Calculated ionisation energy, band gap and electron affinity for films with (110) faces

The table lists the ionisation energy, band gap and electron affinity of 7 films with (110) faces, calculated with PBE+D3(BJ) in CP2K 2026.2. Before these calculations, all structures had been relaxed with PBEsol.

| crystal | crystal structure | film | ionisation energy (eV) | band gap (eV) | electron affinity (eV) |
|---|---|---|---|---|---|
| AgGaS2(110) | I-42d | 6.0 Å | 6.0 | 1.90 | 4.138 |
| BP(110) | zinc blende | 9.6 Å | 5.6 | 0.54 | 5.101 |
| Ga2InAs3(110) | Cmc2_1 | 4.0 Å | 5.4 | 1.93 | 3.519 |
| InN(110) | zinc blende | 7.1 Å | 5.3 | 0.67 | 4.603 |
| Mg3ZnO4(110) | P4/mmm | 8.5 Å | 4.8 | 2.41 | 2.428 |
| LiAgTe(110) | half-Heusler | 11.5 Å | 4.4 | 1.15 | 3.202 |
| Rb4HCl3(110) | P4/mmm | 12.9 Å | 4.0 | 3.12 | 0.837 |

In most pairs, the crystal with the larger electron affinity has the smaller band gap. AgGaS2(110) and LiAgTe(110) run against this tendency: AgGaS2(110) has the larger electron affinity (4.138 eV against 3.202 eV), yet its band gap is larger, 1.90 eV against 1.15 eV. BP(110) has the largest electron affinity, 5.101 eV, while Rb4HCl3(110) has the smallest, 0.837 eV.